# Crystals of three elements: formation energy, mean nearest-neighbour distance and density

What follows is a table of 14 crystals of three elements. For each, the formation energy, mean nearest-neighbour distance and density come from calculations with PBEsol, carried out in GPAW 26.7.0.

| crystal | structure | formation energy (eV/atom) | mean nearest-neighbour distance (Å) | density (g/cm³) |
|---|---|---|---|---|
| MgCd5S6 | P3m1 | -0.77 | 2.500 | 4.440 |
| BaSnTe2 | R-3m | -0.96 | 3.268 | 5.799 |
| Nb2Cd2O7 | Fd-3m | -2.16 | 2.036 | 6.275 |
| BaGa4Sn | P3m1 | -0.31 | 2.887 | 6.305 |
| CaW2O6 | P-31m | -2.29 | 2.015 | 7.242 |
| LiBi6Se8 | R-3 | -0.32 | 2.841 | 7.723 |
| ScTaO4 | P-4m2 | -3.13 | 2.015 | 7.726 |
| AlBiO3 | R3c | -2.15 | 1.974 | 8.507 |
| TaGe2Pb | Pmm2 | 0.65 | 2.640 | 8.830 |
| HfNbN2 | Pmmn | -1.59 | 2.210 | 11.412 |
| Au3Bi2Sb | P3m1 | 0.23 | 2.712 | 11.596 |
| CoWB | Pnma | -0.50 | 2.170 | 13.980 |
| Fe2PtOs | P4/mmm | 0.05 | 2.597 | 16.042 |
| Pt8Bi2Te | P4/mmm | -0.04 | 2.778 | 17.615 |

There is a general tendency in the table for a larger mean nearest-neighbour distance to go along with a higher formation energy. One exception is BaSnTe2. Its mean nearest-neighbour distance of 3.268 Å is larger than the 2.597 Å of Fe2PtOs, but its formation energy, at -0.96 eV/atom, is lower than that of Fe2PtOs, at 0.05 eV/atom. Another case of this kind involves BaGa4Sn and TaGe2Pb. With a larger mean nearest-neighbour distance of 2.887 Å against 2.640 Å for TaGe2Pb, BaGa4Sn might be expected to follow the tendency, yet its formation energy of -0.31 eV/atom is lower than the 0.65 eV/atom found for TaGe2Pb. No crystal here exceeds BaSnTe2 in mean nearest-neighbour distance, which reaches 3.268 Å, and none falls below AlBiO3, at 1.974 Å.